So what's in the table: 12 tungsten-doped crystals that contain oxygen, with distance to the site's neighbours, change in volume per atom and gap between filled and empty levels for each, worked out using PBEsol in the unnamed code.

```
crystal,crystal structure,defect,mean distance to neighbours (Å),change in volume (%),gap between filled and empty levels (eV)
Ba2LaTaO6,R-3,"W-doped, cell of 40 atoms",1.958,-0.39,0.00
Nb2O5,Pbam,"W-doped, cell of 28 atoms",1.868,0.18,0.00
LiNbO2,P6_3/mmc,"W-doped, cell of 32 atoms",2.105,-0.46,0.00
Li2TaNbO6,R3,"W-doped, cell of 40 atoms",1.940,-0.15,0.00
KLi4NbO5,P-1,"W-doped, cell of 44 atoms",1.960,-0.28,0.09
LaVO4,P2_1/c,"W-doped, cell of 24 atoms",1.821,1.22,0.12
HfO2,P4_2/nmc,"W-doped, cell of 48 atoms",2.021,-0.75,1.12
MoO3,P2_1/c,"W-doped, cell of 32 atoms",1.934,-0.08,1.31
AgMo2BiO8,I-4,"W-doped, cell of 24 atoms",1.795,0.25,2.02
CaMoO4,I4_1/a,"W-doped, cell of 48 atoms",1.792,0.04,3.41
MgMoO4,C2/m,"W-doped, cell of 24 atoms",1.780,0.19,3.76
Na2MoO4,spinel,"W-doped, cell of 28 atoms",1.787,0.19,4.45
```

Distance to the site's neighbours and gap between filled and empty levels mostly pull in opposite directions in this table. W-doped HfO2 and W-doped Nb2O5 don't follow the trend. The distance to the site's neighbours of W-doped HfO2 is 2.021 Å, that of W-doped Nb2O5 1.868 Å, yet W-doped HfO2 has the larger gap between filled and empty levels: 1.12 eV against 0.00 eV. With distance to the site's neighbours at 1.795 Å and 1.787 Å, W-doped AgMo2BiO8 and W-doped Na2MoO4 are practically twins there, but not in gap between filled and empty levels, where they have 2.02 eV and 4.45 eV.